Listed here are 15 tantalum-doped crystals with their distance to the site's neighbours and substitution energy. These are calculated values, obtained with PET-OMat-S in UPET 0.3.1, not measurements.

```
crystal    crystal structure                                                              defect  mean distance to neighbours (Å)  substitution energy (eV)
HfSi                    Pnma                                          Ta-doped, cell of 32 atoms                             2.73                       0.8
ZnSnO3                   R3c                                          Ta-doped, cell of 40 atoms                             2.02                      -3.9
ZrGa3                 I4/mmm                                          Ta-doped, cell of 36 atoms                             2.90                       1.4
NbCo4Mo                F-43m                                          Ta-doped, cell of 24 atoms                             2.79                      -0.2
NbN                  WC type                                          Ta-doped, cell of 36 atoms                             2.23                      -0.1
Ni                       fcc                                          Ta-doped, cell of 27 atoms                             2.52                      -1.1
HfTiSi4                 Amm2                                          Ta-doped, cell of 54 atoms                             2.76                       0.7
HfTi3O8                 Immm                                          Ta-doped, cell of 36 atoms                             2.00                       0.2
MgTiO3                   R3c                                          Ta-doped, cell of 40 atoms                             1.92                       0.3
ScNi2            cubic Laves                                          Ta-doped, cell of 24 atoms                             2.85                       1.1
Hf2Nb2CN3                 Pm                                          Ta-doped, cell of 32 atoms                             2.24                      -0.1
Ti5Ge3              P6_3/mcm                                          Ta-doped, cell of 32 atoms                             2.69                       0.5
ZrTi5                  P-6m2                                          Ta-doped, cell of 24 atoms                             3.00                       0.1
Nb2W                   P-3m1  Ta-doped, +1% biaxial strain in the (0001) plane, cell of 27 atoms                             2.87                       0.0
HfTiO4                  C2/m                                          Ta-doped, cell of 36 atoms                             2.00                       1.8
```

No clear connection between the distance to the site's neighbours and the substitution energy can be seen in these data. The distance to the site's neighbours ranges from 1.92 Å for Ta-doped MgTiO3 to 3.00 Å for Ta-doped ZrTi5. All defects considered here carry no charge. Their energies refer to atoms exchanged with the pure elements.